Table of crystals that contain zirconium with densities of states near the Fermi level

The numbers below are calculated, not measured: densities of states near the Fermi level for 9 crystals that contain zirconium, obtained with PBEsol in SIESTA. The crystal structures were relaxed beforehand with r2SCAN, not with the method used for these values. Unlike the other columns, the mean atomic mass is simply worked out from the formula.

| crystal | structure | mean atomic mass (u) | DOS within 0.2 eV of the Fermi level (states/eV per atom) |
|---|---|---|---|
| ZrHfRuN3 | P3m1 | 68.8 | 0.36 |
| ZrW3Si5 | Cm | 87.0 | 0.39 |
| ZrV4N5 | Immm | 36.5 | 0.70 |
| ZrHf2C3 | P-3m1 | 80.7 | 0.14 |
| ZrRu2N3 | P-3m1 | 55.9 | 0.66 |
| ZrHfTiN3 | Imm2 | 59.9 | 0.39 |
| ZrTa3Si2 | Fmm2 | 115.0 | 0.59 |
| Zr3C2 | P6_3/mmc | 59.5 | 0.26 |
| ZrO | P-62m | 53.6 | 0.05 |

If you compare the mean atomic mass column with the density of states near the Fermi level column, there is no clear pattern between them in this set.